We calculated the maximum zone-centre phonon frequency without LO shift, Debye temperature and mean nearest-neighbour distance of 11 crystals of three elements. The method was SevenNet-l3i5, and the program was SevenNet 0.13.0. The results are in the table. We did not calculate the mean atomic mass. We read it off the chemical formula.

```
crystal   structure  max. phonon at Γ, no LO shift (cm⁻¹)  elastic Debye temperature (K)  mean nearest-neighbour distance (Å)  mean atomic mass (u)
CuAu5Sn6      P-3m1                                165.53                          139.7                               2.8133                   147
Gd2PSe         R-3m                                259.57                          272.2                               2.8660                   106
TiTa2Co9      P-3m1                                273.88                          374.8                               2.5559                    78
Si3Sn4C        P3m1                                522.38                          261.0                               2.4183                    71
AlIn6N7        C2/m                                563.48                          429.8                               2.2264                    58
La3TiO6       P-62m                                578.30                          237.7                               2.1300                    56
Al5CuRu       P-6m2                                434.79                          355.5                               2.6314                    43
ZrVB2        P4/mmm                                690.04                          623.6                               2.3206                    41
Si3GeC2        Imm2                                654.22                          611.1                               2.0178                    30
Ca2Ti2O5     P4/mmm                                558.70                          578.3                               2.1057                    28
Mg3ZnF8        Cmmm                                491.81                          531.5                               2.0179                    24
```

A larger mean nearest-neighbour distance generally went with a lower maximum zone-centre phonon frequency without LO shift. This was a tendency, not a strict rule. The tendency failed for ZrVB2 and Mg3ZnF8. ZrVB2 had a larger mean nearest-neighbour distance (2.3206 Å against 2.0179 Å). But its maximum zone-centre phonon frequency without LO shift of 690.04 cm⁻¹ was higher than the 491.81 cm⁻¹ of Mg3ZnF8.